### Calculated surface energy, work function and mean nearest-neighbour distance of films with (10-11) faces

Here 11 films with (10-11) faces are set out with their surface energy, work function and mean nearest-neighbour distance. None of these figures is measured: each was computed with PBE in VASP 6.6.1.

| crystal | crystal structure | film | surface energy (J/m²) | work function (eV) | mean nearest-neighbour distance (Å) |
|---|---|---|---|---|---|
| AlCo(10-11) | R-3m | 4.7 Å | 1.257 | 4.48 | 2.3736 |
| Hf2P2S(10-11) | P-3m1 | 9.3 Å | 0.946 | 3.36 | 2.4741 |
| AlCu(10-11) | R-3m | 9.6 Å | 0.930 | 4.15 | 2.4885 |
| RhRu2(10-11) | CdI2 type | 11.0 Å | 2.840 | 4.64 | 2.6061 |
| Re(10-11) | P6_3/mmc | 8.7 Å | 3.173 | 4.81 | 2.6582 |
| MgAl4(10-11) | R-3m | 5.0 Å | 0.799 | 4.01 | 2.6700 |
| Sn4P3(10-11) | R-3m | 3.5 Å | 0.403 | 4.07 | 2.6754 |
| Te(10-11) | P3_121 | 8.4 Å | 0.465 | 5.19 | 2.7454 |
| Ge(10-11) | P6_3/mmc | 9.3 Å | 0.344 | 4.33 | 2.8371 |
| LaAl2Pb2(10-11) | P-3m1 | 3.6 Å | 0.571 | 3.79 | 2.9552 |
| Sb(10-11) | R-3m | 10.8 Å | 0.273 | 4.52 | 2.9682 |

Looking down the mean nearest-neighbour distance column, the values run from 2.3736 Å for AlCo(10-11) up to 2.9682 Å for Sb(10-11). Crystals with a higher surface energy tend, on the whole, to have a smaller mean nearest-neighbour distance.

Compare Re(10-11) with Hf2P2S(10-11). The surface energy of Re(10-11) is higher (3.173 J/m² against 0.946 J/m²), while its mean nearest-neighbour distance is larger (2.6582 Å against 2.4741 Å). A further case runs against the trend. For LaAl2Pb2(10-11) the surface energy is 0.571 J/m² and for Sn4P3(10-11) it is 0.403 J/m², so LaAl2Pb2(10-11) has the higher surface energy. Even so, the mean nearest-neighbour distance of LaAl2Pb2(10-11), 2.9552 Å, is larger than the 2.6754 Å of Sn4P3(10-11).